The table lists the band gaps of 19 crystals that contain sulfur, calculated with PBE0 in VASP 6.6.1. All structures were first relaxed using PBEsol. The mean atomic mass needs no calculation beyond the formula itself.

| crystal | structure | band gap (eV) | mean atomic mass (u) |
|---|---|---|---|
| CdPbSeS | R3m | 1.77 | 108 |
| Cd2TeS | P3m1 | 1.57 | 96 |
| Cd2PbSeS2 | P3m1 | 2.45 | 96 |
| MgHg3S4 | P3m1 | 1.76 | 94 |
| Ge6TeSe3S2 | P1 | 1.01 | 72 |
| Ga2AgAuS4 | P222_1 | 2.13 | 72 |
| CsKS | P4/nmm | 4.16 | 68 |
| Ga2Ag2SeS3 | P1 | 0.00 | 66 |
| Sr4SeS3 | Pm-3m | 3.98 | 66 |
| Sc2PbS4 | Pnma | 3.19 | 61 |
| Ag3PS4 | Pmn2_1 | 3.01 | 60 |
| K2BaS2 | P-3m1 | 4.48 | 56 |
| MgZnCd2S4 | Cm | 3.51 | 55 |
| ZnS | P6_3mc | 4.23 | 49 |
| Ga2CS | P3m1 | 2.77 | 46 |
| Zn3Be2SeS4 | R3m | 4.67 | 42 |
| SiGe2S6 | C2 | 3.44 | 41 |
| MgSc2S4 | spinel | 3.32 | 35 |
| Li2S | antifluorite | 5.05 | 15 |

There is a general tendency for the mean atomic mass to decrease as the band gap increases. The tendency does not hold for CsKS and Ga2CS. Although CsKS has the larger band gap of the two (4.16 eV, 2.77 eV), its mean atomic mass of 68 u is higher than the 46 u of Ga2CS. The tendency also fails for Cd2PbSeS2 and Ga2Ag2SeS3. Although Cd2PbSeS2 has the larger band gap of the two (2.45 eV, against 0.00 eV for Ga2Ag2SeS3), its mean atomic mass is higher: 96 u as opposed to 66 u. Li2S has the largest band gap in the table (5.05 eV) and Ga2Ag2SeS3 the smallest (0.00 eV). Averaged over the 3 crystals that contain gallium, the band gap is 1.63 eV, against 3.23 eV for the rest.

Bear in mind that some of these crystals exist only on paper, and calculations like these cannot tell whether all of them can be made.